The table below lists the defect formation energy, maximum shift of a host atom and outward shift of the neighbours of 11 point defects in crystals that contain gallium, which I calculated with MACE-MPA-0+D3(BJ) in MACE.

```
crystal,crystal structure,defect,defect formation energy (eV),max. shift of a host atom (Å),mean outward shift of neighbours (Å)
AlGa2InO6,R3,"Ga vacancy (site 2 of 2), cell of 39 atoms",8.61,0.32,0.2
GaAlN2,Pm,"Ga-on-Al antisite (site 2 of 4), cell of 32 atoms",1.85,0.06,0.0
Ga4Te3Se,P3m1,"Ga-on-Te antisite (site 1 of 3), +2.25% biaxial strain in the (0001) plane, cell of 32 atoms",1.79,0.11,0.0
Ga2O3,C2/m,"Ga vacancy (4-fold site), cell of 29 atoms",9.87,0.17,0.0
Al2GaN3,Cm,"N vacancy (site 5 of 6), cell of 35 atoms",3.84,0.17,-0.1
YGaIn2N4,Cm,"Ga-on-Y antisite, cell of 32 atoms",1.91,0.25,-0.2
AlGa2P3,C2/m,"P vacancy (next to 3 Ga and 1 P), cell of 23 atoms",2.19,0.56,-0.2
GaSe,R3m,"Ga vacancy (site 2 of 2), cell of 27 atoms",2.31,1.20,-0.3
GaAlAs2,P-4m2,"As vacancy, cell of 31 atoms",3.06,0.45,-0.4
Ga2TeSe,P3m1,"Te vacancy (site 2 of 2), cell of 31 atoms",2.19,0.48,-0.5
GaIn4As5,R3m,"As vacancy (site 1 of 5), cell of 29 atoms",1.68,0.61,-0.5
```

On the whole, the maximum shift of a host atom is smaller where the outward shift of the neighbours is larger. An exception is the Ga vacancy in AlGa2InO6: its outward shift of the neighbours is larger than that of the N vacancy in Al2GaN3 (0.2 Å against -0.1 Å), yet its maximum shift of a host atom is larger (0.32 Å against 0.17 Å). I see the same break in the pattern for the Ga vacancy in GaSe compared with the Te vacancy in Ga2TeSe. The Ga vacancy in GaSe has a larger outward shift of the neighbours, -0.3 Å to -0.5 Å, while its maximum shift of a host atom (1.20 Å) is larger than that of the Te vacancy in Ga2TeSe (0.48 Å). Defect energies are for neutral defects, with atoms exchanged with the pure elements.